The lattice parameter a, density and formation energy of 13 crystals of space group P3m1 that contain antimony appear in the table that follows. They come from calculations with SCAN, carried out in VASP. We should add that the mean atomic mass comes from the formula of each crystal rather than from the calculations.

| crystal | a (Å) | density (g/cm³) | formation energy (eV/atom) | mean atomic mass (u) |
|---|---|---|---|---|
| Ca2SbI | 4.72 | 3.5 | -1.430 | 82.20 |
| Al3SbAsP | 4.07 | 3.6 | -0.455 | 51.43 |
| Al3SbAs2 | 4.13 | 3.9 | -0.430 | 58.76 |
| AlGa2SbAs2 | 4.13 | 4.9 | -0.289 | 73.01 |
| AlGaSbAs | 4.18 | 4.7 | -0.251 | 73.35 |
| NiAuSnSb | 4.11 | 10.6 | -0.251 | 124.03 |
| GaInSbP | 4.22 | 5.2 | -0.234 | 84.32 |
| GaInSbAs | 4.30 | 5.6 | -0.233 | 95.31 |
| Al3BiSbP | 4.24 | 4.5 | -0.199 | 73.78 |
| GaInSb2 | 4.45 | 5.6 | -0.132 | 107.02 |
| Sn2SbI | 4.41 | 5.3 | -0.110 | 121.52 |
| Ga2BSbAs2 | 3.90 | 5.5 | -0.091 | 70.31 |
| GaInSbN | 3.89 | 6.2 | 0.079 | 80.08 |

Crystals with a higher density tend, on the whole, to have a higher formation energy as well. Compare NiAuSnSb with Sn2SbI: NiAuSnSb has the higher density, 10.6 g/cm³ as against 5.3 g/cm³, and yet its formation energy (-0.251 eV/atom) is lower than that of Sn2SbI (-0.110 eV/atom). The formation energy is highest for GaInSbN (0.079 eV/atom) and lowest for Ca2SbI (-1.430 eV/atom). Going down the group, the formation energy does not change monotonically: GaInSbN 0.079 eV/atom, GaInSbP -0.234 eV/atom, GaInSbAs -0.233 eV/atom.